# Net spin moment per atom and band gap on the k-point mesh for a set of crystals that contain oxygen

The table below gives net spin moment per atom and band gap on the k-point mesh for 14 crystals that contain oxygen, calculated with r2SCAN using VASP. The atomic positions and cell shapes were taken from a prior relaxation with PBE+U. A gap below 0.1 eV counts as zero.

```json
[
  {"crystal": "Cs3K3CoO4", "structure": "P6_3mc", "net moment per atom (μB)": 0.0, "gap on the k-point mesh (eV)": 0.17},
  {"crystal": "CaCoCO4", "structure": "Ccc2", "net moment per atom (μB)": 0.0, "gap on the k-point mesh (eV)": 1.73},
  {"crystal": "Ca7NiIr2O12", "structure": "R32", "net moment per atom (μB)": 0.0, "gap on the k-point mesh (eV)": 0.00},
  {"crystal": "BaVTlO4", "structure": "Pnma", "net moment per atom (μB)": 0.0, "gap on the k-point mesh (eV)": 3.68},
  {"crystal": "RbLiMnO3", "structure": "Cmcm", "net moment per atom (μB)": 0.0, "gap on the k-point mesh (eV)": 1.11},
  {"crystal": "Ni3PO7", "structure": "R3m", "net moment per atom (μB)": 0.0, "gap on the k-point mesh (eV)": 0.58},
  {"crystal": "Sr3VCr2O9", "structure": "P6_3/mmc", "net moment per atom (μB)": 0.0, "gap on the k-point mesh (eV)": 0.00},
  {"crystal": "Na3CoNi4O8", "structure": "C2/m", "net moment per atom (μB)": 0.1, "gap on the k-point mesh (eV)": 0.00},
  {"crystal": "Ba2CrSi2O8", "structure": "Pba2", "net moment per atom (μB)": 0.2, "gap on the k-point mesh (eV)": 0.82},
  {"crystal": "V3MnAg2O10", "structure": "Pm", "net moment per atom (μB)": 0.2, "gap on the k-point mesh (eV)": 0.00},
  {"crystal": "Zr2Ni3O8", "structure": "C2/c", "net moment per atom (μB)": 0.3, "gap on the k-point mesh (eV)": 0.00},
  {"crystal": "K3FeAs2O8", "structure": "C2/c", "net moment per atom (μB)": 0.4, "gap on the k-point mesh (eV)": 1.72},
  {"crystal": "V2Fe2O7", "structure": "Fdd2", "net moment per atom (μB)": 0.7, "gap on the k-point mesh (eV)": 0.16},
  {"crystal": "Cr4Sb2O9", "structure": "Pbam", "net moment per atom (μB)": 0.8, "gap on the k-point mesh (eV)": 0.24}
]
```

The net spin moment per atom and the band gap on the k-point mesh do not follow each other in any clear way here.